Computed elastic constant C44, elastic constant C33, Poisson's ratio and elastic constant C13 for a set of crystals that contain arsenic

The table lists the elastic constant C44, elastic constant C33, Poisson's ratio and elastic constant C13 of 11 crystals that contain arsenic, calculated with HSE06 in the unnamed plane-wave code.

| crystal | C44 (GPa) | C33 (GPa) | Poisson's ratio | C13 (GPa) |
|---|---|---|---|---|
| Ta6As5P (P-62m) | 202 | 413 | 0.24 | 153 |
| AgAsN2 (I-42d) | 74 | 184 | 0.33 | 124 |
| ZnAl2SiAs4 (I-42m) | 59 | 117 | 0.25 | 55 |
| ZnGa2SiAs4 (I-42m) | 61 | 116 | 0.24 | 52 |
| SrTaNiAs2 (I-4m2) | 19 | 102 | 0.34 | 52 |
| SrTiNiAs2 (I-4m2) | 22 | 92 | 0.32 | 49 |
| AlB2SbAs2 (P3m1) | 64 | 243 | 0.20 | 41 |
| SrIrAs (P6_3/mmc) | 28 | 102 | 0.32 | 38 |
| GaB2SbAs2 (P3m1) | 66 | 246 | 0.19 | 38 |
| Al2GaSbAs2 (P3m1) | 35 | 137 | 0.25 | 33 |
| Sr2NiCuAs2 (P-6m2) | 36 | 101 | 0.26 | 30 |

The tendency is clear but not strict: a higher elastic constant C33 usually means a higher elastic constant C44. Al2GaSbAs2 and ZnGa2SiAs4 do not fit. The elastic constant C33 is higher for Al2GaSbAs2 (137 GPa against 116 GPa), while the elastic constant C44 of Al2GaSbAs2 is lower (35 GPa against 61 GPa). The 4 crystals that contain strontium have a mean elastic constant C44 of 26 GPa, the others one of 80 GPa.